**Computed formation energy, volume per atom and density for crystals of space group P3m1**

For 7 crystals of space group P3m1, the formation energy, volume per atom and density were calculated with rVV10. The calculations were performed with Quantum ESPRESSO 7.5, and the results are collected in the table. The mean atomic mass is not a calculated quantity. It follows directly from the chemical formula.

```
crystal,formation energy (eV/atom),volume per atom (Å³),mean atomic mass (u),density (g/cm³)
ScInGe2S5,-0.89,22.4,51.7,3.827
InGe2BiS5,-0.48,23.4,69.9,4.955
Mo2Te3S,-0.30,24.4,101.1,6.880
ScInGe2Te5,-0.41,30.3,104.8,5.742
HgPbS2,-0.29,31.3,118.0,6.260
HgPbSe2,-0.19,35.3,141.4,6.648
HgPbTe2,-0.07,42.3,165.7,6.504
```

When the crystals are ranked by volume per atom, the order is identical to that obtained by ranking them by mean atomic mass, without exception. Of the crystals listed, HgPbTe2 has the largest volume per atom (42.3 Å³) and ScInGe2S5 the smallest volume per atom (22.4 Å³).